In this round I calculated densities of states near the Fermi level for 16 crystals that contain zirconium using FLEUR with LDA, and I list the values here. The starting point was a set of structures relaxed earlier with PBEsol. The mean atomic mass column is taken from the formulas and not from any of the runs.

| crystal | structure | DOS within 0.2 eV of the Fermi level (states/eV per atom) | mean atomic mass (u) |
|---|---|---|---|
| ZrPb | CsCl type | 1.456 | 149 |
| Zr3Al3PdIr2 | P-62m | 0.457 | 94 |
| Zr4Cu3Ir | P4/mmm | 0.965 | 93 |
| ZrWSi2 | Pmmm | 0.558 | 83 |
| ZrHf2NbSi4 | Pmmm | 0.502 | 82 |
| ZrTa2C3 | I4/mmm | 0.299 | 82 |
| ZrHfN2 | P4/nmm | 0.301 | 74 |
| ZrCo2 | cubic Laves | 1.229 | 70 |
| Zr2HfN3 | P-3m1 | 0.301 | 67 |
| ZrCr2 | cubic Laves | 0.668 | 65 |
| Zr3InN4 | Pm-3m | 0.301 | 56 |
| ZrO | rock salt | 0.486 | 54 |
| ZrNi2Si2 | I4/mmm | 0.586 | 53 |
| ZrNbCN | P3m1 | 0.202 | 53 |
| ZrNbCl6 | Fm-3m | 0.615 | 50 |
| ZrVN2 | P4/mmm | 0.767 | 43 |

As far as these results go, there is no clear link between density of states near the Fermi level and mean atomic mass. The 5 crystals that contain nitrogen have a mean density of states near the Fermi level of 0.374 states/eV per atom, while the others average 0.711 states/eV per atom. I find the highest density of states near the Fermi level for ZrPb, at 1.456 states/eV per atom, and the lowest density of states near the Fermi level for ZrNbCN, at 0.202 states/eV per atom.